For 11 crystals of space group Cm, we calculated the volume per atom and density with PBE, using GPAW. The results are collected in the following table. Keep in mind that the mean atomic mass comes from the chemical formula, not from the calculations.

| crystal | volume per atom (Å³) | density (g/cm³) | mean atomic mass (u) |
|---|---|---|---|
| K2Na3Ag3Se4 | 28.950 | 3.76 | 66 |
| Sr2Ge2As3Cl3 | 28.001 | 3.86 | 65 |
| Ge4SeS3 | 21.547 | 4.49 | 58 |
| CuAgGeS3 | 20.914 | 4.50 | 57 |
| MgCdTe2 | 35.170 | 4.63 | 98 |
| Ge13C3 | 19.312 | 5.27 | 61 |
| AlGaIn8Sb10 | 34.794 | 5.33 | 112 |
| Nb2MoSi4Ge2 | 14.988 | 6.64 | 60 |
| Hf2Si3GeN8 | 10.897 | 6.81 | 45 |
| Ta2SbPS2 | 19.547 | 8.19 | 96 |
| W3MoSi5Ge3 | 14.321 | 9.72 | 84 |

The highest density in the table belongs to W3MoSi5Ge3, with 9.72 g/cm³, and the lowest to K2Na3Ag3Se4, with 3.76 g/cm³. In most cases, the crystal with the larger volume per atom has the lower density.

This does not hold for MgCdTe2 and Sr2Ge2As3Cl3. The volume per atom of MgCdTe2 is larger (35.170 Å³ against 28.001 Å³), but its density of 4.63 g/cm³ is higher than the 3.86 g/cm³ of Sr2Ge2As3Cl3. MgCdTe2 is denser than Sr2Ge2As3Cl3 even though its atoms take up more room. This comes down to atomic mass alone, with a mean of 98 u for MgCdTe2 against 65 u for Sr2Ge2As3Cl3. AlGaIn8Sb10 and Ge4SeS3 form a further exception: AlGaIn8Sb10 has the larger volume per atom of the two (34.794 Å³ against 21.547 Å³), but its density is higher than that of Ge4SeS3 (5.33 g/cm³ against 4.49 g/cm³). For AlGaIn8Sb10 the volume per atom is larger than for Ge4SeS3, yet the density is higher. The mean atomic mass explains this: 112 u for AlGaIn8Sb10 against 58 u for Ge4SeS3. Density is mass over volume per atom, so the heavier atoms win.